**Crystals that contain scandium: band gap and volume per atom**

We calculated the band gap and volume per atom of 11 crystals that contain scandium. The method was rSCAN, and the program was VASP. The mean atomic mass is derived from the formula of each crystal. It is not an output of the calculations.

| crystal | structure | band gap (eV) | mean atomic mass (u) | volume per atom (Å³) |
|---|---|---|---|---|
| Sc2GeTe2Se2 | R-3m | 0.00 | 82.2 | 30.1 |
| ScRh | CsCl type | 0.00 | 73.9 | 16.6 |
| ScSe | rock salt | 0.00 | 62.0 | 20.4 |
| Ba2ScTaO6 | P4/mmm | 1.47 | 59.7 | 14.0 |
| MgScInC2 | P-4m2 | 1.04 | 41.6 | 16.0 |
| ScInO3 | R3c | 3.49 | 41.6 | 12.2 |
| Sc3AlC | Pm-3m | 0.00 | 34.8 | 18.3 |
| ScNbO4 | P-4m2 | 2.25 | 33.6 | 10.5 |
| Sc2O3 | P-3m1 | 3.92 | 27.6 | 11.0 |
| ScAlN2 | R-3m | 1.13 | 25.0 | 9.8 |
| NaScO2 | R-3m | 4.54 | 25.0 | 11.6 |

The band gap generally decreases with increasing volume per atom. This holds for most, though not necessarily all, of the crystals. The trend does not hold for ScInO3 and ScAlN2. ScInO3 has a larger volume per atom than ScAlN2 (12.2 Å³ and 9.8 Å³). Its band gap of 3.49 eV is still larger than the 1.13 eV of ScAlN2.

NaScO2 and ScNbO4 likewise depart from the tendency. Of the two, NaScO2 has the larger volume per atom (11.6 Å³ against 10.5 Å³). Its band gap (4.54 eV) is still larger than that of ScNbO4 (2.25 eV). Of the crystals listed, 5 contain oxygen. These have a mean band gap of 3.13 eV, compared with 0.36 eV for the remainder.